A table of volume per atom and formation energy for crystals that contain niobium

The values in the following table, the volume per atom and formation energy of 16 crystals that contain niobium, were obtained from PET-OMAD-S calculations in UPET.

<table>
<tr><th>crystal</th><th>structure</th><th>volume per atom (Å³)</th><th>formation energy (eV/atom)</th></tr>
<tr><td>Ti2NbB6</td><td>R-3m</td><td>8.6</td><td>-1.03</td></tr>
<tr><td>Nb5V2C3N4</td><td>Imm2</td><td>10.2</td><td>-0.91</td></tr>
<tr><td>ZrNb3N4</td><td>Pm-3m</td><td>10.8</td><td>-1.37</td></tr>
<tr><td>Nb3W3C5</td><td>Cm</td><td>11.2</td><td>-0.31</td></tr>
<tr><td>Nb6B3C</td><td>Amm2</td><td>12.2</td><td>-0.61</td></tr>
<tr><td>YNbBe2SiGe</td><td>P3m1</td><td>14.9</td><td>-0.58</td></tr>
<tr><td>ZrNbC</td><td>R3m</td><td>15.3</td><td>-0.58</td></tr>
<tr><td>HfNb3Si4</td><td>Pmmn</td><td>16.0</td><td>-0.45</td></tr>
<tr><td>Ti6Ta5NbAl12</td><td>I4/mmm</td><td>16.1</td><td>-0.32</td></tr>
<tr><td>NbPt</td><td>CsCl type</td><td>16.5</td><td>-0.24</td></tr>
<tr><td>NbSiGeC</td><td>R3m</td><td>16.7</td><td>0.28</td></tr>
<tr><td>Nb6GaSb</td><td>Pm-3</td><td>17.4</td><td>-0.26</td></tr>
<tr><td>MgNb3</td><td>Cu3Au type</td><td>18.0</td><td>0.26</td></tr>
<tr><td>TaNbSbPS2</td><td>Cm</td><td>18.6</td><td>-0.75</td></tr>
<tr><td>ScHf2Nb</td><td>Pmm2</td><td>20.8</td><td>0.09</td></tr>
<tr><td>YNb</td><td>R-3m</td><td>22.4</td><td>0.49</td></tr>
</table>

The volume per atom ranges from 8.6 Å³ for Ti2NbB6 up to 22.4 Å³ for YNb. Crystals with a larger volume per atom tend to have a higher formation energy as well. Not every pair fits, however. Compared with Nb3W3C5, TaNbSbPS2 has the larger volume per atom, 18.6 Å³ against 11.2 Å³, and still its formation energy of -0.75 eV/atom is lower than the -0.31 eV/atom of Nb3W3C5. These results say nothing about whether every crystal listed can be synthesised, and some are known only as computed structures.